Each of the 9 crystals of three elements in the table was calculated with TASK in GPAW, and the columns give the resulting effective hole mass, effective electron mass and band gap. Before these calculations, all structures had been relaxed with PBE+D3(BJ).

```
crystal         hole mass (mₑ)  electron mass (mₑ)  band gap (eV)
MoTeS (R3m)               0.76                0.58          0.538
WTeS (R3m)                0.70                0.45          0.761
TiAsCl (P3m1)             2.78                2.34          0.887
MoSeS (P6_3mc)            0.73                0.57          0.951
WTeSe (P6_3mc)            0.81                0.44          0.996
PtSnS4 (P2/m)             0.58                0.53          1.056
HfPtS4 (P2/m)             0.62                0.47          1.064
WMoSe4 (P-6m2)            0.81                0.54          1.088
SbAsI6 (R3)               1.07                1.18          2.435
```

The largest band gap in the table belongs to SbAsI6 (2.435 eV), the smallest to MoTeS (0.538 eV). Across the table, knowing the effective hole mass of a crystal says little about its band gap. Averaged over the 3 crystals that contain tellurium, the band gap is 0.765 eV, compared with 1.247 eV for the rest.